What follows is a table of degree of spin polarisation near the Fermi level and density of states near the Fermi level for 12 crystals that contain hydrogen, computed with PBE in VASP.

| crystal | structure | degree of spin polarisation (%) | DOS within 0.2 eV of the Fermi level (states/eV per atom) |
|---|---|---|---|
| MnNiH4 | Cmmm | 16 | 0.22 |
| CrHI | P6_3/mmc | 100 | 0.26 |
| TiInH2O4 | Pm | 92 | 0.38 |
| ZrCo2SnH6 | Amm2 | 4 | 0.47 |
| FeCu2H6 | Fm-3m | 66 | 0.50 |
| ZrVH3 | Cmcm | 23 | 0.52 |
| HfVH3 | Cmcm | 25 | 0.53 |
| K2FeAuH6 | P4/mmm | 81 | 0.54 |
| K2LiFeH6 | P4/mmm | 81 | 0.54 |
| CoRuH3 | Cmcm | 62 | 0.72 |
| Ni2H | R-3m | 53 | 1.17 |
| VHI | P6_3/mmc | 100 | 1.23 |

The degree of spin polarisation near the Fermi level does not follow the density of states near the Fermi level in any obvious way in this set. Although HfVH3 and K2FeAuH6 hardly differ in density of states near the Fermi level (0.53 states/eV per atom, 0.54 states/eV per atom), they differ clearly in degree of spin polarisation near the Fermi level (25 %, 81 %).